# Values of formation energies for crystals of space group P3m1 that contain gold

We calculated formation energies for 8 crystals of space group P3m1 that contain gold. The method was PBEsol and the program was GPAW 26.7.0. The results are collected in the table below. The mean atomic mass is not a calculated result. It follows directly from the formula of each crystal.

```
crystal       mean atomic mass (u)  formation energy (eV/atom)
AuSbSe2                      119.2                        0.07
In4AuPd3                     121.9                       -0.20
InNiAuSn                     122.3                       -0.25
Al3Ag6Au5                    122.4                       -0.08
Cu2Ag2Au3Sn2                 130.1                       -0.03
YAuTe2                       135.3                       -0.74
Ag6Au5Sb3                    142.7                        0.13
InAg2Au2                     144.9                        0.00
```

The formation energy is highest for Ag6Au5Sb3 (0.13 eV/atom) and lowest for YAuTe2 (-0.74 eV/atom). Knowing the mean atomic mass of a crystal here tells us little about its formation energy. The two are not clearly related. Averaged over the 4 crystals that contain silver, the formation energy is 0.01 eV/atom. Averaged over all other crystals, it is -0.28 eV/atom.